The density and volume per atom in this table were calculated for 18 crystals of space group P-6m2 that contain oxygen with PET-OMat-S. The calculations were run in UPET. The mean atomic mass is not a result of the calculations but follows directly from the formula.

| crystal | density (g/cm³) | volume per atom (Å³) | mean atomic mass (u) |
|---|---|---|---|
| MnGa2SiO6 | 4.8 | 11.061 | 32 |
| Al2GaInO6 | 4.9 | 11.228 | 33 |
| MnGa2GeO6 | 5.3 | 11.475 | 36 |
| Ga2CuAuO4 | 8.0 | 11.968 | 58 |
| MnGa2SnO6 | 5.7 | 12.012 | 41 |
| Sc2MoN2O2 | 4.7 | 12.402 | 35 |
| MnGa2PbO6 | 6.5 | 12.634 | 50 |
| Lu2GaInO6 | 8.0 | 13.085 | 63 |
| BaCaMn2O6 | 4.8 | 13.368 | 38 |
| BaCaV2O6 | 4.6 | 13.460 | 38 |
| Y2MoN2O2 | 5.7 | 13.982 | 48 |
| KCaCO3F | 2.5 | 14.852 | 23 |
| La2MoN2O2 | 6.5 | 15.738 | 62 |
| SrSn2PbO6 | 6.6 | 15.758 | 63 |
| Ag2GePbO4 | 7.0 | 16.629 | 70 |
| LaAlO3 | 4.2 | 16.732 | 43 |
| Ag2SnPbO4 | 7.2 | 17.397 | 76 |
| HfSiO4 | 3.2 | 23.310 | 45 |

Moving one element down its group gives the series Sc2MoN2O2 4.7 g/cm³, Y2MoN2O2 5.7 g/cm³, La2MoN2O2 6.5 g/cm³, and along it the density grows with each step. In general, the mean atomic mass tends to be higher where the density is higher, though not in every case.

Not every pair follows the pattern. For Al2GaInO6 and HfSiO4, the densities are 4.9 g/cm³ and 3.2 g/cm³, so Al2GaInO6 has the higher density, yet the mean atomic masses are 33 u and 45 u, and the mean atomic mass of Al2GaInO6 is the lower one. Each atom of HfSiO4 takes up more room than one of Al2GaInO6 (23.310 Å³ against 11.228 Å³). Because density is mean atomic mass over volume per atom, this explains why HfSiO4 is less dense despite its heavier atoms. The 3 crystals that contain calcium have a mean density of 4.0 g/cm³, and the others one of 5.9 g/cm³.